**Crystals that contain cadmium: maximum zone-centre phonon frequency without LO shift and formation energy**

This section reports maximum zone-centre phonon frequency without LO shift and formation energy of 11 crystals that contain cadmium, computed with optB88-vdW in SIESTA 5.4.2.

```
crystal     structure  max. phonon at Γ, no LO shift (cm⁻¹)  formation energy (eV/atom)
La2TlCdAg4     P4/mmm                                143.18                       -0.27
CdCu        CsCl type                                163.37                        0.06
La2MgCdAg4     P4/mmm                                185.43                       -0.29
Cd2AsCl           R3m                                205.17                       -0.46
Cd2AsBr           R3m                                207.24                       -0.43
Cd3Se2S         I-4m2                                255.15                       -0.67
CdHgSeS           R3m                                255.40                       -0.52
ZnCdSeS           R3m                                271.01                       -0.72
CdS          wurtzite                                289.69                       -0.80
CdPbPF         P4/nmm                                290.98                       -0.95
MgCdO2           Pmmn                                507.26                       -2.26
```

In general, the maximum zone-centre phonon frequency without LO shift is lower where the formation energy is higher. The relation is a tendency, not a rule. The tendency does not hold for CdCu compared with La2TlCdAg4. With a higher formation energy (0.06 eV/atom, against -0.27 eV/atom for La2TlCdAg4), CdCu has a higher maximum zone-centre phonon frequency without LO shift, 163.37 cm⁻¹ against 143.18 cm⁻¹. At the upper end of the formation energy range is CdCu with 0.06 eV/atom. At the lower end is MgCdO2 with -2.26 eV/atom. Not all of these crystals are known to be obtainable, and calculations of this kind cannot settle this. Some exist only on paper.